## Band gap, maximum zone-centre phonon frequency without LO shift, bulk modulus and mean nearest-neighbour distance for crystals of space group P-43m

Listed here are 11 crystals of space group P-43m with their band gap, maximum zone-centre phonon frequency without LO shift, bulk modulus and mean nearest-neighbour distance. I obtained every value from PBE calculations run in VASP.

<table>
<tr><th>crystal</th><th>band gap (eV)</th><th>max. phonon at Γ, no LO shift (cm⁻¹)</th><th>bulk modulus (GPa)</th><th>mean nearest-neighbour distance (Å)</th></tr>
<tr><td>Hg4Te3Se</td><td>0.0</td><td>136</td><td>35.8</td><td>2.80</td></tr>
<tr><td>Si3Sn5</td><td>0.0</td><td>316</td><td>48.6</td><td>2.67</td></tr>
<tr><td>Al4Sb3As</td><td>0.7</td><td>342</td><td>53.0</td><td>2.59</td></tr>
<tr><td>Zn4TeSe3</td><td>0.9</td><td>195</td><td>52.3</td><td>2.52</td></tr>
<tr><td>LiAg3Cl4</td><td>2.0</td><td>302</td><td>27.6</td><td>2.49</td></tr>
<tr><td>Al3BAs4</td><td>0.5</td><td>509</td><td>77.1</td><td>2.28</td></tr>
<tr><td>In4PN3</td><td>0.0</td><td>468</td><td>98.2</td><td>2.26</td></tr>
<tr><td>Y3GaN4</td><td>0.4</td><td>563</td><td>116.2</td><td>2.14</td></tr>
<tr><td>InB3P4</td><td>0.0</td><td>636</td><td>117.0</td><td>2.11</td></tr>
<tr><td>GaIn3N4</td><td>0.0</td><td>570</td><td>131.2</td><td>2.07</td></tr>
<tr><td>Ge3C5</td><td>1.0</td><td>810</td><td>207.1</td><td>1.79</td></tr>
</table>

On the whole, the mean nearest-neighbour distance falls as the maximum zone-centre phonon frequency without LO shift rises, though not for every pair. Si3Sn5 goes against this. Its maximum zone-centre phonon frequency without LO shift is higher than that of Zn4TeSe3 (316 cm⁻¹ against 195 cm⁻¹), yet its mean nearest-neighbour distance is larger (2.67 Å against 2.52 Å). There is a further exception in my results. For Al4Sb3As I obtain a maximum zone-centre phonon frequency without LO shift of 342 cm⁻¹ and a mean nearest-neighbour distance of 2.59 Å, whereas for LiAg3Cl4 the values are 302 cm⁻¹ and 2.49 Å. So Al4Sb3As has the higher maximum zone-centre phonon frequency without LO shift, yet its mean nearest-neighbour distance is larger than that of LiAg3Cl4. The mean nearest-neighbour distance is largest for Hg4Te3Se and smallest for Ge3C5.